### Results for crystals of space group Pmn2_1 that contain silicon: densities of states near the Fermi level

Below are the calculated densities of states near the Fermi level of 6 crystals of space group Pmn2_1 that contain silicon. The calculations used LDA as implemented in Quantum ESPRESSO 7.5. Structural relaxation was carried out in advance with r2SCAN, and the values were calculated for those structures. The mean atomic mass depends only on the formula of a crystal and is therefore not part of the calculated results.

```
crystal   DOS within 0.2 eV of the Fermi level (states/eV per atom)  mean atomic mass (u)
PdPtSi2                                                         0.3                  89.4
TiPtSiGe                                                        0.5                  85.9
TiNiSiGe                                                        0.3                  51.8
TiPtSi2                                                         0.4                  74.8
TiCoSiGe                                                        0.6                  51.9
TiPdSiGe                                                        0.4                  63.8
```

In the series TiNiSiGe 0.3 states/eV per atom, TiPdSiGe 0.4 states/eV per atom, TiPtSiGe 0.5 states/eV per atom, only one element changes, moving down a group of the periodic table, and the density of states near the Fermi level rises at each step. Sorting the crystals by mean atomic mass does not bring any clear order into their densities of states near the Fermi level.